Calculated outward shift of the neighbours, maximum gap near the Fermi level and defect formation energy for point defects in crystals that contain phosphorus

The table lists the outward shift of the neighbours, maximum gap near the Fermi level and defect formation energy of 12 point defects in crystals that contain phosphorus. All values were calculated with LDA in CP2K.

| crystal | crystal structure | defect | mean outward shift of neighbours (Å) | max. gap near the Fermi level (eV) | defect formation energy (eV) |
|---|---|---|---|---|---|
| Al2AsP | P-4m2 | As vacancy, cell of 31 atoms | -0.274 | 0.3 | 3.9 |
| ZnGeP2 | I-42d | Ge vacancy, cell of 31 atoms | -0.211 | 0.8 | 4.1 |
| AlIn4As4P | Cm | Al-on-In antisite (site 2 of 4), cell of 30 atoms | -0.142 | 0.2 | -0.6 |
| Al4SbAs2P | P-42m | As-on-Sb antisite, cell of 64 atoms | -0.133 | 0.7 | -0.9 |
| Al2In3As4P | R3m | P-on-As antisite (next to 1 Al and 3 In), cell of 30 atoms | -0.061 | 0.5 | -0.2 |
| Ga2AsP | P-4m2 | P-on-As antisite, cell of 32 atoms | -0.061 | 1.1 | -0.2 |
| Al4AsP3 | I-42m | P-on-As antisite, −0.5% biaxial strain in the (001) plane, cell of 40 atoms | -0.060 | 1.4 | -0.3 |
| Ga2In2AsP3 | R3m | P-on-As antisite, cell of 32 atoms | -0.056 | 0.2 | -0.2 |
| Al4As3P | R3m | P-on-As antisite (site 1 of 3), cell of 32 atoms | -0.052 | 1.4 | -0.3 |
| Al3In3As5P | P3m1 | As-on-In antisite (site 3 of 3), cell of 36 atoms | -0.002 | 0.6 | 1.5 |
| AsP | – | As-on-P antisite (site 3 of 3), sheet, cell of 36 atoms | 0.055 | 0.4 | -0.3 |
| Al8Sb3As2P3 | P3m1 | Sb-on-Al antisite (next to 1 As and 3 Sb), cell of 48 atoms | 0.289 | 0.5 | 2.0 |

The largest outward shift of the neighbours belongs to the Sb-on-Al antisite in Al8Sb3As2P3, at 0.289 Å. The smallest outward shift of the neighbours belongs to the As vacancy in Al2AsP, at -0.274 Å. There is no clear link between the maximum gap near the Fermi level and the outward shift of the neighbours in these data. We treat neutral defects only. The reference for exchanged atoms is the pure elements.